## Calculated band gap and refractive index for crystals of space group P4mm

The table below lists the band gap and refractive index of 14 crystals of space group P4mm, calculated with PBE in VASP.

| crystal | band gap (eV) | long-wavelength refractive index |
|---|---|---|
| KNaHI | 3.483 | 1.67 |
| Sr2H2BrCl | 4.070 | 1.91 |
| TaNbP2O10 | 3.221 | 2.00 |
| MgTiO3 | 2.921 | 2.00 |
| Ca2ZrHfO6 | 3.547 | 2.05 |
| CaZrO3 | 3.505 | 2.06 |
| Ca2ZrTiO6 | 3.034 | 2.10 |
| Mg2ZnCdO4 | 0.442 | 2.16 |
| KNbSO2 | 1.665 | 2.16 |
| Sr2TiSnO6 | 2.711 | 2.18 |
| CaTiO3 | 2.301 | 2.19 |
| SrHf2PbO6 | 3.117 | 2.28 |
| ZrTiGe2O6 | 1.687 | 2.39 |
| Mg2ZnCdS4 | 0.628 | 2.70 |

Of all entries, Mg2ZnCdS4 has the highest refractive index, at 2.70, while KNaHI has the lowest refractive index, at 1.67. Where a crystal has a larger band gap than another, its refractive index is in most cases lower. An exception is found for SrHf2PbO6 and Mg2ZnCdO4: SrHf2PbO6 has the larger band gap of the two (3.117 eV against 0.442 eV), yet its refractive index is higher (2.28 against 2.16).